Computed mean nearest-neighbour distance and lattice parameter b for a set of crystals of space group P2_1/m that contain tin

Every value in the table below is a calculated one: GPAW was used with PBE to obtain the mean nearest-neighbour distance and lattice parameter b of 9 crystals of space group P2_1/m that contain tin.

| crystal | mean nearest-neighbour distance (Å) | b (Å) |
|---|---|---|
| GeSnC2 | 1.83 | 3.4054 |
| Ge2SnN4 | 1.89 | 3.2266 |
| GeSn2N4 | 1.94 | 3.3422 |
| HfSnO4 | 2.06 | 3.4853 |
| MgSn2O3 | 2.10 | 3.9784 |
| Si3Sn | 2.44 | 4.0030 |
| Cu2AgSn | 2.69 | 4.4928 |
| CuAg2Sn | 2.79 | 4.6352 |
| CdSn2Te2Se | 3.03 | 4.3872 |

The mean nearest-neighbour distance follows the lattice parameter b fairly well here. In most pairs of crystals, the one with the larger lattice parameter b also has the larger mean nearest-neighbour distance. Not every pair follows this pattern. Compare GeSnC2 and Ge2SnN4: GeSnC2 has the larger lattice parameter b, 3.4054 Å to 3.2266 Å, and still its mean nearest-neighbour distance, 1.83 Å, is smaller than the 1.89 Å of Ge2SnN4.